Here we collect the band gaps of 10 crystals that contain sulfur. The values come from calculations with HSE06, run in VASP. All structures were first relaxed with PBE. The calculations here used those structures. The mean atomic mass is set by the formula of each crystal. The calculations do not affect it. Whether every crystal here can be made is not shown by these calculations. Some have only been described on paper.

```
crystal,band gap (eV),mean atomic mass (u)
Zn2HgTe2S (P3m1),0.25,103.10
Hg2SeS (P3m1),0.00,128.05
CdSbS2Cl (Pnma),2.43,66.75
Ba2SO (P3m1),3.34,80.68
CdS (zinc blende),2.06,72.23
SrZrAg2S4 (Cmm2),1.97,65.35
In2Cu2TeSe2S (C2),0.76,84.29
NaLiS (half-Heusler),4.11,20.66
Pb2SeS (P3m1),1.85,131.36
Na2Bi2TeS3 (Cm),1.72,85.97
```

The band gap is largest for NaLiS, at 4.11 eV. It is smallest for Hg2SeS, at 0.00 eV. The mean atomic mass and the band gap tend to move in opposite directions. A higher mean atomic mass usually goes with a smaller band gap. Ba2SO and SrZrAg2S4 go against this trend. Ba2SO has the higher mean atomic mass of the two, 80.68 u against 65.35 u. Yet its band gap is larger: 3.34 eV against 1.97 eV. The 3 crystals that contain selenium have a mean band gap of 0.87 eV. The others have a mean of 2.27 eV.